Values of work function and mean nearest-neighbour distance were calculated for 9 films that contain hafnium using PBE in CP2K and are tabulated here.

```
crystal        crystal structure                     film  work function (eV)  mean nearest-neighbour distance (Å)
HfTaO4(11-20)               R-3m                    7.1 Å               2.841                               2.0051
ZrHfO4(100)                 Cmmm                    3.4 Å               5.888                               2.0496
Hf3V2C5(001)                   –   12 Å, V at the surface               4.499                               2.1125
HfN(001)               rock salt                    9.1 Å               2.084                               2.1902
Hf7Nb2C9(110)                  –  14 Å, Nb at the surface               4.251                               2.2414
Zr2Hf7C9(110)                  –  14 Å, Zr at the surface               3.392                               2.2573
HfCo2Si2(100)             I4/mmm                    7.4 Å               4.588                               2.3380
Hf3AlGe2(101)                  –   8 Å, Al at the surface               4.244                               2.7089
Hf2Ge(101)                     –   8 Å, Hf at the surface               3.582                               2.7530
```

The data give no clear connection between work function and mean nearest-neighbour distance. For Hf7Nb2C9(110) and Hf3AlGe2(101), the work function hardly differs (4.251 eV against 4.244 eV), whereas the mean nearest-neighbour distance differs markedly (2.2414 Å against 2.7089 Å). Hf2Ge(101) shows the largest mean nearest-neighbour distance in the table (2.7530 Å). The smallest mean nearest-neighbour distance belongs to HfTaO4(11-20) (2.0051 Å).